### Computed effective hole mass, density, lattice parameter c and band gap of crystals of space group C222 that contain phosphorus

We run PBE calculations in VASP 6.6.1 on 7 crystals of space group C222 that contain phosphorus and collect their effective hole mass, density, lattice parameter c and band gap in the table below.

```
crystal       hole mass (mₑ)  density (g/cm³)  c (Å)  band gap (eV)
Al6P5N                  0.69            2.451   5.32           1.14
Al3As2P                 0.27            3.205   5.66           1.34
AlGa2P3                 0.25            3.442   5.50           1.64
Al6Sb4AsP               0.19            3.821   6.03           0.85
Al4Ga2SbAs4P            0.19            4.010   5.79           0.99
Ga6P5N                  0.20            4.262   5.35           0.75
Al3In3As4P2             0.14            4.300   5.88           0.79
```

- Of all these crystals, Al6P5N shows the lowest density at 2.451 g/cm³, while Al3In3As4P2 reaches 4.300 g/cm³, the highest density here.
- If we compare any two crystals, the one with the higher density most often has the smaller effective hole mass.
- Take Ga6P5N and Al6Sb4AsP. The density of Ga6P5N is higher, 4.262 g/cm³ against 3.821 g/cm³, but its effective hole mass, 0.20 mₑ, is larger than that of Al6Sb4AsP, 0.19 mₑ.

Volumes from PBE are usually slightly larger than the measured ones, so the densities end up slightly low. Keep in mind that calculations like these cannot show whether every one of these crystals can be made. Some exist only on paper.